**Crystals of space group I4/mmm: density, maximum zone-centre phonon frequency without LO shift and density of states near the Fermi level**

The table covers 10 crystals of space group I4/mmm. Its columns give the density, maximum zone-centre phonon frequency without LO shift and density of states near the Fermi level, computed with rev-vdW-DF2 in CP2K 2026.2.

| crystal | density (g/cm³) | max. phonon at Γ, no LO shift (cm⁻¹) | DOS within 0.2 eV of the Fermi level (states/eV per atom) |
|---|---|---|---|
| GaAu2 | 14.805 | 125 | 0.32 |
| WSi2 | 9.722 | 442 | 0.09 |
| V2W | 11.243 | 283 | 1.17 |
| CaN2 | 2.956 | 1499 | 0.45 |
| SrN2 | 4.183 | 1496 | 0.52 |
| AlAu2 | 14.062 | 191 | 0.24 |
| CdHg2 | 11.411 | 83 | 0.32 |
| Cd5Te4Se | 6.881 | 136 | 0.47 |
| MoSi2 | 6.171 | 422 | 0.08 |
| Hf2Cd | 11.929 | 139 | 0.61 |

Here density and maximum zone-centre phonon frequency without LO shift mostly move in opposite directions. A higher density usually comes with a lower maximum zone-centre phonon frequency without LO shift. V2W and Cd5Te4Se break the pattern. With 11.243 g/cm³ against 6.881 g/cm³, V2W has the higher density. Its maximum zone-centre phonon frequency without LO shift of 283 cm⁻¹ is higher than the 136 cm⁻¹ of Cd5Te4Se. The mean maximum zone-centre phonon frequency without LO shift is 119 cm⁻¹ for the 3 crystals that contain cadmium, and 637 cm⁻¹ for the rest.